**Exercise: comparing gap between filled and empty levels, maximum atomic spin moment and defect formation energy across point defects in crystals that contain aluminium**

Here are 10 point defects in crystals that contain aluminium together with their gap between filled and empty levels, maximum atomic spin moment and defect formation energy. These values are calculated, not measured: the method is PBEsol, and the program is VASP.

```
crystal     crystal structure                                                     defect  gap between filled and empty levels (eV)  max. spin moment of an atom (μB)  defect formation energy (eV)
ScAlO3                    R3c                               Al vacancy, cell of 39 atoms                                     0.038                               0.3                          12.4
LaYAl2O6                  R32                                Y vacancy, cell of 39 atoms                                     0.000                               0.2                          12.1
Sc3Al3WO12                 R3                               Al vacancy, cell of 37 atoms                                     0.806                               0.5                           9.9
AlGaO3                    R3c                               Ga vacancy, cell of 39 atoms                                     0.000                               0.4                           9.1
Al2B3N5                    C2                  B vacancy (site 2 of 2), cell of 29 atoms                                     0.356                               0.4                           7.6
Al2CuO4                  Imma          Cu-on-Al antisite (6-fold site), cell of 28 atoms                                     0.000                               0.7                           6.8
ZnAl2O4                spinel                               Zn vacancy, cell of 27 atoms                                     0.000                               0.3                           6.5
Sc2Al3GaN6                 Cm  N vacancy (next to 1 Al, 1 Ga and 2 Sc), cell of 35 atoms                                     0.079                               0.1                           3.7
Sc2AlGaN4                P3m1                           N interstitial, cell of 33 atoms                                     0.223                               0.3                           2.5
Mg2AlIN2                I-4m2                                I vacancy, cell of 29 atoms                                     0.000                               0.0                           2.0
```

The gap between filled and empty levels and the maximum atomic spin moment do not seem to follow each other here in any clear way. We treat the defects as neutral and take the energies for atoms exchanged with the pure elements.